### Density, minimum optical phonon frequency and maximum zone-centre phonon frequency without LO shift of crystals of three elements

The table lists the density, minimum optical phonon frequency and maximum zone-centre phonon frequency without LO shift of 14 crystals of three elements, calculated with PBEsol in Quantum ESPRESSO.

| crystal | structure | density (g/cm³) | min. optical phonon at Γ (cm⁻¹) | max. phonon at Γ, no LO shift (cm⁻¹) |
|---|---|---|---|---|
| TaNbN2 | Pmm2 | 11.781 | 209 | 589.4 |
| ZrVN2 | P-3m1 | 6.873 | 185 | 577.0 |
| Ca2MgO3 | P-3m1 | 3.479 | 163 | 556.2 |
| ScAlN2 | P-3m1 | 4.260 | 126 | 749.6 |
| Ti2TaW5 | I4/mmm | 15.729 | 125 | 287.8 |
| AlAuO2 | R-3m | 9.580 | 120 | 704.5 |
| SrSnO3 | Imma | 6.376 | 79 | 729.7 |
| CsZnP | P-6m2 | 4.678 | 69 | 316.7 |
| YAgSe2 | P3m1 | 5.833 | 64 | 209.0 |
| BaHgF4 | R-3m | 6.814 | 46 | 319.4 |
| ZnHgS2 | P-4m2 | 6.205 | 42 | 299.4 |
| YAuO2 | P6_3/mmc | 8.148 | 27 | 685.8 |
| Zr4As4C | I4/mmm | 4.845 | −58 | 371.5 |
| LaNbO4 | P-4m2 | 6.632 | −231 | 634.6 |

The density peaks at 15.729 g/cm³ for Ti2TaW5 and bottoms out at 3.479 g/cm³ for Ca2MgO3. Across these crystals, the density does not follow the minimum optical phonon frequency in any clear way. Nearly equal minimum optical phonon frequencies, 126 cm⁻¹ for ScAlN2 and 125 cm⁻¹ for Ti2TaW5, come with densities that differ clearly, 4.260 g/cm³ and 15.729 g/cm³. Some frequencies in the table carry a minus sign. The sign stands for an imaginary frequency, and an imaginary frequency means that this form of the structure is not stable.